Band gap and surface energy across a set of films with (010) faces that contain oxygen

Using the unnamed code with r2SCAN, the band gap and surface energy were calculated for 10 films with (010) faces that contain oxygen, and the results are gathered in the table.

```
crystal         crystal structure    film  band gap (eV)  surface energy (J/m²)
ScTaO4(010)                  P2/c  11.3 Å           4.52                  1.044
LuTaO4(010)                    Pc   5.0 Å           4.49                  0.886
SiGeO4(010)                P2_1/c   4.4 Å           3.97                  1.178
TaInO4(010)                  P2/c  11.6 Å           3.72                  0.971
NaHO(010)                  P2_1/m   5.1 Å           3.09                  0.569
Li2O(010)                    Pnma   4.6 Å           2.88                  0.904
Na2HfZnO4(010)               C2/m   6.3 Å           2.84                  1.431
MgZn3O4(010)                   Cm   4.9 Å           2.30                  1.294
CuPbAsO4(010)                 P-1  11.4 Å           2.29                  0.308
Ag2O3(010)                   Fdd2  12.9 Å           0.37                  1.251
```

Among these crystals, Na2HfZnO4(010) has the highest surface energy at 1.431 J/m², while CuPbAsO4(010) has the lowest at 0.308 J/m². Knowing the surface energy of a crystal here tells us little about its band gap.